### Computed mean nearest-neighbour distance, band gap and formation energy for crystals that contain phosphorus

The values in the table below are the mean nearest-neighbour distance, band gap and formation energy of 8 crystals that contain phosphorus, calculated with LDA using CP2K.

| crystal | structure | mean nearest-neighbour distance (Å) | band gap (eV) | formation energy (eV/atom) |
|---|---|---|---|---|
| Ga6AsP5 | Pmm2 | 2.3455 | 1.3 | −0.4061 |
| ZnGeP2 | I-42d | 2.3139 | 1.1 | −0.2294 |
| SiPbP2 | R3m | 2.3193 | 0.3 | 0.0513 |
| Bi2PCl | P3m1 | 2.8279 | 0.0 | −0.1785 |
| Al3Ga2Sb2P3 | R3m | 2.4014 | 0.0 | −0.3233 |
| AlGa2InSb3P | P1 | 2.5191 | 0.0 | −0.1545 |
| MgAgP | half-Heusler | 2.6087 | 0.0 | −0.1726 |
| BiP2 | P2_1/m | 2.3548 | 0.0 | 0.1920 |

The mean nearest-neighbour distance tends to move opposite to the band gap, in the sense that crystals whose band gap is larger mostly have a smaller mean nearest-neighbour distance. Not every pair fits, though. Ga6AsP5 has a band gap of 1.3 eV and ZnGeP2 one of 1.1 eV, so Ga6AsP5 is the one with the larger band gap, and still its mean nearest-neighbour distance of 2.3455 Å is larger than the 2.3139 Å of ZnGeP2. Of all the crystals in the table, Bi2PCl has the largest mean nearest-neighbour distance, at 2.8279 Å, while ZnGeP2 has the smallest, at 2.3139 Å.